## Aluminium vacancies in crystals that contain nitrogen: maximum shift of a host atom, defect formation energy and outward shift of the neighbours

Listed here are 10 aluminium vacancies in crystals that contain nitrogen with their maximum shift of a host atom, defect formation energy and outward shift of the neighbours. I obtained every value from PBEsol calculations run in VASP 6.6.1.

\begin{tabular}{lrrrrr}
\hline
crystal & crystal structure & defect & max. shift of a host atom (Å) & defect formation energy (eV) & mean outward shift of neighbours (Å) \\
\hline
YSc2Al2N5 & R3m & Al vacancy (site 1 of 2), cell of 39 atoms & 0.1 & 7.8 & 0.12 \\
YScAl2N4 & R-3m & Al vacancy, cell of 31 atoms & 0.1 & 8.2 & 0.13 \\
ScAl3N4 & Pm-3m & Al vacancy, cell of 31 atoms & 0.2 & 6.9 & 0.16 \\
Sc4Al3GaN8 & Pm & Al vacancy (site 1 of 3), cell of 31 atoms & 0.2 & 7.2 & 0.18 \\
Al7GaN8 & Pmm2 & Al vacancy (site 2 of 5), cell of 31 atoms & 0.2 & 9.4 & 0.24 \\
Al2InN3 & P3m1 & Al vacancy (site 4 of 4), cell of 47 atoms & 0.2 & 8.2 & 0.24 \\
Al3InN4 & Cm & Al vacancy (site 1 of 3), cell of 31 atoms & 0.3 & 8.9 & 0.28 \\
Al3Ga2InN6 & P3m1 & Al vacancy (site 3 of 3), cell of 35 atoms & 0.3 & 9.0 & 0.30 \\
ScAl3In2N6 & P31m & Al vacancy, cell of 35 atoms & 0.4 & 9.0 & 0.32 \\
Al2PN & P3m1 & Al vacancy (3-fold site), cell of 35 atoms & 0.5 & 3.0 & 0.47 \\
\hline
\end{tabular}

Where the maximum shift of a host atom is larger, the outward shift of the neighbours tends to be larger too.

The defect energies are for neutral defects, with atoms exchanged with the pure elements.